Values of formation energy and net spin moment per atom in crystals of space group I4mm

Calculated formation energy and net spin moment per atom (method PBEsol, code Quantum ESPRESSO 7.5) are tabulated for 16 crystals of space group I4mm.

```
crystal        formation energy (eV/atom)  net moment per atom (μB)
Al8CoPtRh4Ru2                      -0.919                       0.0
TiAlBi2O6                          -2.103                       0.1
LaScNiO4                           -2.512                       0.1
BaSrRuO4                           -2.162                       0.1
BaHfCoO4                           -2.419                       0.2
RbNaNiF4                           -2.231                       0.3
KNaNiF4                            -2.253                       0.3
NaNiAgF4                           -1.666                       0.3
Ca3CrReSe7                         -0.799                       0.3
HfTiCrN3                           -1.479                       0.4
KFe2BiAs                           -0.071                       0.7
MnFe2CoNi6Pd6                      -0.038                       1.1
Fe2Co2NiRu                          0.073                       1.3
Fe2NiPt2                           -0.062                       1.4
Mn2Fe2Ni                            0.100                       1.6
Fe2Co2Ni                            0.063                       1.9
```

Across the table, formation energy and net spin moment per atom largely rise together. Al8CoPtRh4Ru2 has a higher formation energy than KNaNiF4, -0.919 eV/atom against -2.253 eV/atom, but a smaller net spin moment per atom, 0.0 μB against 0.3 μB. This runs against the trend.